The table lists 13 crystals of space group Cmmm together with their degree of spin polarisation near the Fermi level and net spin moment per atom, as calculated with WC in SIESTA. The crystal structures were relaxed beforehand with PBEsol. We did not calculate the mean atomic mass. It is simply worked out from the formula.

| crystal | degree of spin polarisation (%) | net moment per atom (μB) | mean atomic mass (u) |
|---|---|---|---|
| MnFe7 | 47 | 1.981 | 56 |
| HfVSe4 | 81 | 0.185 | 91 |
| MnMo | 40 | 0.689 | 75 |
| CoNi2Pt | 70 | 0.851 | 93 |
| Ni3Cu | 67 | 0.353 | 60 |
| Fe3Cu | 25 | 1.797 | 58 |
| HfVO4 | 100 | 0.167 | 49 |
| Co3Cu | 71 | 1.230 | 60 |
| HfVS4 | 88 | 0.162 | 60 |
| Fe7Pt | 7 | 2.134 | 73 |
| Fe2Ni5Pt | 58 | 1.192 | 75 |
| FeCo | 64 | 2.183 | 57 |
| FeNi2Pt | 62 | 1.127 | 92 |

HfVO4 comes out on top for degree of spin polarisation near the Fermi level with 100 %, while Fe7Pt sits at the bottom with 7 %. On the whole, the net spin moment per atom goes down as the degree of spin polarisation near the Fermi level goes up, although some crystals may not fit the trend. The trend does not hold for Co3Cu compared with MnMo. With 71 % against 40 %, Co3Cu has the higher degree of spin polarisation near the Fermi level, but its net spin moment per atom of 1.230 μB is larger than that of MnMo, which is 0.689 μB.